**Results for films with (11-20) faces that contain nitrogen: surface energy and mean nearest-neighbour distance**

The following table covers 9 films with (11-20) faces that contain nitrogen. It shows their calculated surface energy and mean nearest-neighbour distance, obtained with SevenNet-0 in SevenNet.

```
crystal          crystal structure   film  surface energy (J/m²)  mean nearest-neighbour distance (Å)
Mg3N2(11-20)                  R-3c  8.1 Å                  1.302                                 2.06
TaW2MoN4(11-20)               P3m1  4.3 Å                  1.663                                 2.07
TaN(11-20)                 WC type  8.8 Å                  1.974                                 2.14
CrN(11-20)                 WC type  6.7 Å                  1.569                                 1.90
GaBN2(11-20)                  P3m1  4.3 Å                  0.795                                 1.59
ZrHfNbN3(11-20)               P3m1  9.5 Å                  1.901                                 2.15
TaNbN(11-20)                  P3m1  4.6 Å                  2.018                                 2.07
ZrHfTiN3(11-20)               P3m1  9.4 Å                  2.226                                 2.12
TiNb3CN3(11-20)                R3m  6.2 Å                  1.889                                 2.05
```

Of all the crystals here, ZrHfTiN3(11-20) has the highest surface energy, with 2.226 J/m². The lowest surface energy is found for GaBN2(11-20), with 0.795 J/m². Compare the columns for mean nearest-neighbour distance and surface energy. Where the mean nearest-neighbour distance is larger, the surface energy is mostly higher too.

Not every pair fits. Compare ZrHfNbN3(11-20) (mean nearest-neighbour distance 2.15 Å, surface energy 1.901 J/m²) with TaNbN(11-20) (mean nearest-neighbour distance 2.07 Å, surface energy 2.018 J/m²). The mean nearest-neighbour distance is larger for ZrHfNbN3(11-20), and yet the surface energy is lower. Mg3N2(11-20) has a mean nearest-neighbour distance of 2.06 Å and TaNbN(11-20) one of 2.07 Å, so the two are nearly equal in this respect. Their surface energy tells a different story: 1.302 J/m² for Mg3N2(11-20), 2.018 J/m² for TaNbN(11-20).